We calculated the shear modulus and bulk modulus of 14 crystals of space group P1 with MACE-MPA-0 in MACE 0.3.16. The results are collected in the table below. Only the mean atomic mass does not come from the calculations. It is computed from the formula. Some of these crystals exist only on paper. Calculations like these do not show which of them can be made.

```
crystal         shear modulus (GPa)  bulk modulus (GPa)  mean atomic mass (u)
K8TiPbO8                         14               33.92                    39
GaIn3Se3S3                       15               61.67                    75
GeCO4                            27               48.78                    25
TiGe3N4O2                        38               48.49                    35
Al5SbAsP3                        40               85.13                    42
YInSiGeO7                        51              126.25                    38
ScInSiGeO7                       55              138.78                    34
Si6GeSnC4                        56              130.07                    34
Li2TiCoO4                        59              111.79                    23
Mg4Si2GeSnN8                     80              145.49                    29
YScAl2N4                         90              115.69                    30
Ta3NbV2N3                        99              262.51                    87
Ta4Nb2C2N                       101              271.52                   105
ZnCd3Si2Ge2O12                  103              199.87                    40
```

When the crystals are compared by shear modulus, those with a higher shear modulus mostly also have a higher bulk modulus. Compare YScAl2N4 and ScInSiGeO7. YScAl2N4 has the higher shear modulus, 90 GPa against 55 GPa. Its bulk modulus, however, is lower: 115.69 GPa against 138.78 GPa.

The 3 crystals that contain titanium have a mean bulk modulus of 64.73 GPa. The mean for the other crystals is 144.16 GPa. The bulk modulus is highest for Ta4Nb2C2N, at 271.52 GPa, and lowest for K8TiPbO8, at 33.92 GPa.